This table holds 12 point defects in crystals that contain manganese. Its columns give the outward shift of the neighbours and maximum shift of a host atom. All values came from MACE-MPA-0 calculations in MACE 0.3.16.

```
crystal     crystal structure                                                             defect  mean outward shift of neighbours (Å)  max. shift of a host atom (Å)
MnZnPd4                P2_1/m  Mn-on-Pd antisite (next to 2 Mn, 8 Pd and 3 Zn), cell of 24 atoms                                 -0.01                           0.15
MnHO2                  P2_1/c                          O vacancy (3-fold site), cell of 31 atoms                                  0.54                           0.55
LiNbMnO4               P4_322                                       Li vacancy, cell of 27 atoms                                  0.13                           0.19
MnFe                CsCl type                                Fe-on-Mn antisite, cell of 32 atoms                                  0.00                           0.01
Ta3Mn3Sb2                Pmm2                  Ta-on-Sb antisite (site 1 of 2), cell of 32 atoms                                 -0.06                           0.19
MnZn                CsCl type                                       Mn vacancy, cell of 31 atoms                                 -0.14                           0.14
Li2MgMn3O8               R-3m                                Li-on-Mn antisite, cell of 28 atoms                                  0.13                           0.14
LuMnCoSi2               I-4m2                                Co-on-Lu antisite, cell of 25 atoms                                 -0.01                           0.05
MnInCu4                P6_3mc                  In-on-Cu antisite (site 2 of 2), cell of 36 atoms                                  0.09                           0.12
MnAl4Cu                  I422                                Al-on-Cu antisite, cell of 24 atoms                                  0.05                           0.11
Sr2TiMnO6               Fm-3m                                Ti-on-Sr antisite, cell of 40 atoms                                 -0.05                           0.52
MnNi3              Cu3Au type                                       Ni vacancy, cell of 31 atoms                                 -0.02                           0.08
```

The largest outward shift of the neighbours belonged to the O vacancy in MnHO2. It came to 0.54 Å. The smallest belonged to the Mn vacancy in MnZn, at -0.14 Å. We looked for a link between maximum shift of a host atom and outward shift of the neighbours. The table showed none that was clear. The 4 crystals that contain oxygen had a mean outward shift of the neighbours of 0.19 Å. The others averaged -0.01 Å.